# Crystals of three elements: density, mean nearest-neighbour distance and formation energy

The following table collects density, mean nearest-neighbour distance and formation energy for 12 crystals of three elements. These are calculated values, obtained with LDA using VASP.

| crystal | structure | density (g/cm³) | mean nearest-neighbour distance (Å) | formation energy (eV/atom) |
|---|---|---|---|---|
| Cr3MoO12 | I4mm | 3.64 | 1.68 | -1.86 |
| NaGaO2 | P3m1 | 4.07 | 1.88 | -1.86 |
| YScN2 | Pmmn | 5.39 | 2.27 | -2.15 |
| LuFe4P12 | Im-3 | 5.70 | 2.24 | -0.77 |
| La2NiSi3 | P-6m2 | 5.85 | 2.58 | -0.74 |
| TiTa2Al9 | C2/m | 5.91 | 2.67 | -0.37 |
| Zn3SeC | Pmmm | 6.27 | 2.12 | 0.28 |
| InAuS | Cmme | 7.20 | 2.43 | -0.01 |
| NbVC | P2/m | 7.20 | 2.05 | -0.50 |
| Nb5CN4 | R-3m | 8.45 | 2.18 | -1.27 |
| YInCu4 | F-43m | 8.68 | 2.63 | -0.31 |
| FeRuTe4 | P2/m | 8.73 | 2.53 | -0.33 |

There is a tendency in the table for the formation energy to be higher where the density is higher. The tendency is not without exceptions. Compare Nb5CN4 with TiTa2Al9: the density of Nb5CN4, 8.45 g/cm³, is higher than the 5.91 g/cm³ of TiTa2Al9, and yet the formation energy of Nb5CN4, -1.27 eV/atom, is lower than that of TiTa2Al9, -0.37 eV/atom. The density of FeRuTe4, 8.73 g/cm³, is the highest in the table, while that of Cr3MoO12, 3.64 g/cm³, is the lowest.